**Density, volume per atom and formation energy of crystals that contain chlorine**

We calculated the density, volume per atom and formation energy of 19 crystals that contain chlorine with r2SCAN, using VASP 6.6.1. The results are summarized in the table. The mean atomic mass comes from the formula of each crystal rather than from the calculations.

| crystal | structure | density (g/cm³) | mean atomic mass (u) | volume per atom (Å³) | formation energy (eV/atom) |
|---|---|---|---|---|---|
| Sr2CuCl2O2 | I4/mmm | 4.6 | 48.81 | 17.707 | -2.3826 |
| SnPbBiSbCl2O4 | Cm | 6.9 | 79.15 | 19.035 | -1.4275 |
| Li4Br3Cl | Pm-3m | 3.2 | 37.87 | 19.374 | -1.8970 |
| La3BiCl4O4 | I4mm | 5.9 | 69.29 | 19.407 | -3.0284 |
| Li6VBr4Cl4 | I4/mmm | 3.1 | 36.93 | 19.826 | -1.8729 |
| LiGaPtCl6 | P-31c | 4.4 | 53.83 | 20.092 | -0.9988 |
| Pd2Sb2PCl | P2_1 | 7.0 | 87.13 | 20.759 | -0.3837 |
| CsLiCl2 | P4/nmm | 3.1 | 52.69 | 28.383 | -2.1700 |
| Cs2LiYCl6 | Fm-3m | 3.3 | 57.44 | 28.759 | -2.4577 |
| KHgCl3 | cubic perovskite | 3.9 | 69.21 | 29.362 | -1.2971 |
| Cs2NaSbCl6 | Fm-3m | 3.3 | 62.33 | 31.191 | -1.7937 |
| Cs2GaTlCl6 | P4/mmm | 4.0 | 75.26 | 31.371 | -1.5555 |
| CsRbGe2Cl6 | Pm | 2.9 | 57.63 | 32.730 | -1.5085 |
| Cs2CdPbCl6 | P4/mmm | 4.0 | 79.81 | 32.861 | -1.7527 |
| Cs2InTlCl6 | P4/mmm | 4.0 | 79.77 | 33.434 | -1.6282 |
| Cs3P2Br7Cl2 | Cm | 3.8 | 77.92 | 33.660 | -1.2826 |
| Ba2PCl | R-3m | 4.0 | 85.27 | 35.492 | -1.9609 |
| Rb2Au2I3Cl3 | P1 | 4.8 | 105.19 | 36.129 | -1.0660 |
| Cs2SnI4BrCl | I4mm | 4.3 | 111.94 | 42.733 | -1.3672 |

As a rule, the volume per atom is larger where the mean atomic mass is higher, though the trend is not strict. The trend does not hold for SnPbBiSbCl2O4 and Cs2LiYCl6. Although SnPbBiSbCl2O4 has a higher mean atomic mass (79.15 u versus 57.44 u), its volume per atom is smaller, at 19.035 Å³ compared with 28.759 Å³. Pd2Sb2PCl and CsRbGe2Cl6 also run against the tendency: Pd2Sb2PCl has the higher mean atomic mass (87.13 u against 57.63 u), yet its volume per atom is smaller (20.759 Å³ against 32.730 Å³).